## Computed band gap and electron affinity of selected films that contain strontium

The band gap and electron affinity of 7 films that contain strontium were calculated with TASK, using VASP 6.6.1, and are collected in the table. Geometries were taken from a prior relaxation with HSE06.

```
crystal          crystal structure    film  band gap (eV)  electron affinity (eV)
Sr2MgSb2(010)               Cmc2_1   8.8 Å          1.909                     1.0
SrZnAsF(100)                P4/nmm   8.1 Å          2.097                     1.4
SrMg2As2(11-20)              P-3m1  17.6 Å          2.638                     1.7
SrAlGaSe4(100)              P4/nbm  11.5 Å          3.163                     3.3
SrGeTeO6(11-20)               P312  10.2 Å          3.197                     3.9
Sr2SnO4(110)                  Cmce  13.0 Å          4.062                     1.2
Sr3Al2O6(101)               I4/mmm   3.7 Å          4.424                     0.3
```

The electron affinity shows no systematic dependence on the band gap among these crystals.